### Calculated density, mean nearest-neighbour distance and formation energy of crystals that contain lutetium

With PET-MAD-S 1.6 in UPET, the density, mean nearest-neighbour distance and formation energy were calculated for 17 crystals that contain lutetium. The table collects the results.

| crystal | structure | density (g/cm³) | mean nearest-neighbour distance (Å) | formation energy (eV/atom) |
|---|---|---|---|---|
| BaLu2Zr | P-6m2 | 7.8 | 3.29 | 0.20 |
| BaLu2Ti | P-6m2 | 7.7 | 3.15 | 0.33 |
| Lu3ScAg4 | Im-3m | 9.7 | 3.03 | -0.31 |
| Lu4Bi3P | Pm-3m | 10.4 | 3.00 | -0.99 |
| NaLuRhSb | P4_222 | 8.4 | 2.89 | -0.49 |
| NaLuRhSb | P-43m | 8.4 | 2.85 | -0.53 |
| Lu2Se3 | Immm | 7.2 | 2.79 | -2.08 |
| LuAl8Cu4 | I4/mmm | 5.6 | 2.60 | -0.33 |
| Lu3AlC | Pm-3m | 9.1 | 2.54 | -0.59 |
| Lu2Cl3F3 | P-6m2 | 6.6 | 2.50 | -3.00 |
| LuTa2AlSe8 | Cm | 6.3 | 2.44 | -0.92 |
| LuYN2 | P-3m1 | 8.7 | 2.40 | -2.06 |
| LuZn3As2P | P-6m2 | 5.3 | 2.39 | -0.50 |
| LuCuS2 | P3m1 | 6.5 | 2.39 | -1.59 |
| LuAuPF | R3m | 10.7 | 2.36 | -1.79 |
| Lu3InN4 | C2/m | 11.1 | 2.34 | -1.59 |
| Na3LuF6 | P2_1/c | 4.4 | 2.16 | -3.55 |

Of all entries, Lu3InN4 has the highest density (11.1 g/cm³) and Na3LuF6 the lowest (4.4 g/cm³). As far as this table goes, mean nearest-neighbour distance does not follow density in any clear way.